# Band gap and ionisation energy of films that contain indium

The values below are calculated with optB86b-vdW in VASP and cover the band gap and ionisation energy of 7 films that contain indium. We use crystal structures that were previously relaxed with r2SCAN.

| crystal | crystal structure | film | band gap (eV) | ionisation energy (eV) |
|---|---|---|---|---|
| InB3Sb2P2(11-20) | R3m | 9.3 Å | 0.38 | 4.9 |
| AlInP2(100) | P-4m2 | 6.0 Å | 0.50 | 5.4 |
| InAs(110) | zinc blende | 12.9 Å | 0.49 | 5.0 |
| In3SbAsP(010) | Cm | 4.4 Å | 1.43 | 5.2 |
| InBP2(11-20) | P3m1 | 7.2 Å | 0.66 | 5.0 |
| TaInO4(001) | P2/c | 10.3 Å | 2.75 | 6.9 |
| InAgSe2(110) | I-42d | 13.1 Å | 0.78 | 5.7 |

The ionisation energy and the band gap follow a common tendency, with a higher ionisation energy generally going with a larger band gap. The tendency does not hold for AlInP2(100) and In3SbAsP(010). With an ionisation energy of 5.4 eV, AlInP2(100) exceeds In3SbAsP(010) (5.2 eV) in this respect, but its band gap of 0.50 eV is smaller than that of In3SbAsP(010), which is 1.43 eV. Averaged over the 4 crystals that contain phosphorus, the ionisation energy is 5.1 eV, compared with 5.9 eV for the rest.